The longitudinal speed of sound and bulk modulus of 10 crystals that contain gallium are listed in the table below. All values were calculated with SevenNet-0 in SevenNet 0.13.0. Calculations of this kind do not show whether all of these crystals can be made, and some of them exist only on paper.

```
crystal            longitudinal speed of sound (km/s)  bulk modulus (GPa)
GaIn3Sb4 (Pm-3m)                                 3.27                  48
AlGa2SbAs2 (P3m1)                                4.17                  53
Ga3InN4 (Pm-3m)                                  7.49                 255
AlGaB2N4 (P3m1)                                  9.79                 258
AlGaTlSb3 (Imm2)                                 3.31                  43
Al5Ga3SbP7 (Cm)                                  6.01                  76
GaIn4AsP4 (R3m)                                  4.27                  53
Lu2AlGaO6 (Cm)                                   5.11                 120
GaInAsN (P3m1)                                   4.12                  65
AlGaCu2O4 (Imm2)                                 6.56                 162
```

Crystals with a higher bulk modulus tend to have a higher longitudinal speed of sound as well. One deviation is seen for GaInAsN compared with GaIn4AsP4: the bulk modulus is higher for GaInAsN (65 GPa) than for GaIn4AsP4 (53 GPa), whereas the longitudinal speed of sound of GaInAsN (4.12 km/s) is lower than that of GaIn4AsP4 (4.27 km/s). For the remaining crystals the mean longitudinal speed of sound is 4.67 km/s, whereas for the 3 crystals that contain nitrogen it is 7.13 km/s.